For this screening we calculated the lattice parameter a and density of states near the Fermi level of 7 crystals with the cubic perovskite structure that contain oxygen using vdW-DF-C09 as implemented in SIESTA, and the results are collected in the table.

```
crystal	a (Å)	DOS within 0.2 eV of the Fermi level (states/eV per atom)
SrIrO3	3.95	0.86
SrCoO3	3.78	0.67
SrRuO3	3.92	0.66
BaPbO3	4.33	0.45
BaNbO3	4.08	0.24
BaTaO3	4.08	0.23
SrFeO3	3.80	0.22
```

Across this set, knowing the density of states near the Fermi level of a crystal says little about its lattice parameter a. The 4 crystals that contain strontium have a mean lattice parameter a of 3.86 Å, compared with 4.16 Å for the rest. Among these crystals, BaPbO3 has the largest lattice parameter a, at 4.33 Å, while SrCoO3 has the smallest lattice parameter a, at 3.78 Å.